UPET was used with PET-MAD-S 1.6 to calculate the lattice parameter b and mean nearest-neighbour distance of the 8 crystals of space group Ama2 that contain sulfur tabulated below. Please note that the mean atomic mass is fixed by the formula alone and is not one of the calculated quantities.

| crystal | mean atomic mass (u) | b (Å) | mean nearest-neighbour distance (Å) |
|---|---|---|---|
| GaInCdS4 | 61 | 8.18 | 2.333 |
| Ba2SnS4 | 75 | 10.83 | 2.586 |
| Mg2AlAgS4 | 39 | 7.85 | 2.331 |
| In2CdS4 | 67 | 8.10 | 2.467 |
| ZnCu2GeS4 | 49 | 7.51 | 2.253 |
| Ca2SnS4 | 47 | 10.11 | 2.510 |
| Sr2SnS4 | 60 | 10.39 | 2.547 |
| AlGaAg2S4 | 55 | 8.13 | 2.308 |

Sorting the table by mean nearest-neighbour distance shows that the lattice parameter b is mostly larger where the mean nearest-neighbour distance is larger, though not in every case. The trend does not hold for Mg2AlAgS4 and AlGaAg2S4. Although Mg2AlAgS4 has the larger mean nearest-neighbour distance of the two (2.331 Å versus 2.308 Å), its lattice parameter b of 7.85 Å is smaller than that of AlGaAg2S4 (8.13 Å). The series Ca2SnS4 10.11 Å, Sr2SnS4 10.39 Å, Ba2SnS4 10.83 Å replaces one element by the next member of its group each time, and the lattice parameter b increases throughout.